Crystals of space group P3m1 and their bulk modulus, longitudinal speed of sound and lattice parameter a

The following table contains calculated values: the bulk modulus, longitudinal speed of sound and lattice parameter a of 13 crystals of space group P3m1, obtained with SevenNet-l3i5+D3(BJ) in SevenNet 0.13.0.

```
crystal      bulk modulus (GPa)  longitudinal speed of sound (km/s)   a (Å)
AlIn2Sb3                   44.3                                3.44  4.5311
Cd3HgTe2Se2                41.7                                2.98  4.4766
Mg3Cd3Se5S                 50.3                                4.00  4.2450
AlIn2As3                   59.4                                4.27  4.2215
CdHgS2                     57.2                                3.48  4.1785
GaInAs2                    54.3                                4.01  4.1725
LaAgSeO                    65.4                                3.63  4.1713
AlIn2P3                    62.5                                5.12  4.0459
Al4As3P                    79.2                                5.97  3.9614
Be3Cd3Se5S                 58.1                                3.87  3.8870
GaAlP2                     87.4                                6.59  3.8432
LuYO3                     148.1                                5.09  3.6094
AlIn2N3                   144.3                                6.13  3.3899
```

The highest longitudinal speed of sound is found for GaAlP2 and the lowest for Cd3HgTe2Se2. In general, a higher bulk modulus goes together with a higher longitudinal speed of sound.

Compare LaAgSeO with GaInAs2. The bulk modulus is higher for LaAgSeO (65.4 GPa, against 54.3 GPa), while the longitudinal speed of sound of LaAgSeO is lower (3.63 km/s, against 4.01 km/s). Averaged over the 3 crystals that contain phosphorus, the longitudinal speed of sound is 5.89 km/s. For the remaining crystals the mean is 4.09 km/s.